VASP calculations at the r2SCAN level supplied the maximum zone-centre phonon frequency without LO shift and minimum optical phonon frequency of the 16 crystals of space group R3m collected here. One column stands apart: the mean atomic mass follows from the composition, not from the calculations.

| crystal | mean atomic mass (u) | max. phonon at Γ, no LO shift (cm⁻¹) | min. optical phonon at Γ (cm⁻¹) |
|---|---|---|---|
| SiSnC2 | 42.7 | 874 | 123.7 |
| AlGaB2N4 | 21.8 | 1162 | 139.6 |
| Ga4SbAsP2 | 67.2 | 369 | 40.1 |
| Al5As3P2 | 42.2 | 461 | 60.6 |
| AlGaBi2 | 128.7 | 289 | 35.8 |
| MgHgTe2 | 120.0 | 243 | 27.9 |
| GaInCdO4 | 51.6 | 624 | 65.7 |
| AlBSbAs | 58.6 | 557 | 67.9 |
| Al3Ga2As3P2 | 50.7 | 444 | 53.9 |
| MnCdS2 | 57.9 | 305 | 65.0 |
| Al2SbP | 51.7 | 419 | 80.2 |
| InBSbAs | 80.6 | 604 | 57.0 |
| SnPb3Te4 | 156.3 | 79 | 24.9 |
| GaInAsP | 72.6 | 323 | 63.3 |
| GaBSbAs | 69.3 | 611 | 76.5 |
| CdPbTeSe | 131.5 | 133 | 46.3 |

The highest minimum optical phonon frequency in the table belongs to AlGaB2N4, at 139.6 cm⁻¹, and the lowest minimum optical phonon frequency to SnPb3Te4, at 24.9 cm⁻¹. Where the minimum optical phonon frequency is higher, the maximum zone-centre phonon frequency without LO shift is usually higher too. MnCdS2 and Al3Ga2As3P2 do not fit the pattern. The minimum optical phonon frequency of MnCdS2, 65.0 cm⁻¹, is higher than that of Al3Ga2As3P2, 53.9 cm⁻¹, but its maximum zone-centre phonon frequency without LO shift is lower: 305 cm⁻¹ versus 444 cm⁻¹. No simple trend in minimum optical phonon frequency appears down the group: AlBSbAs 67.9 cm⁻¹, GaBSbAs 76.5 cm⁻¹, InBSbAs 57.0 cm⁻¹.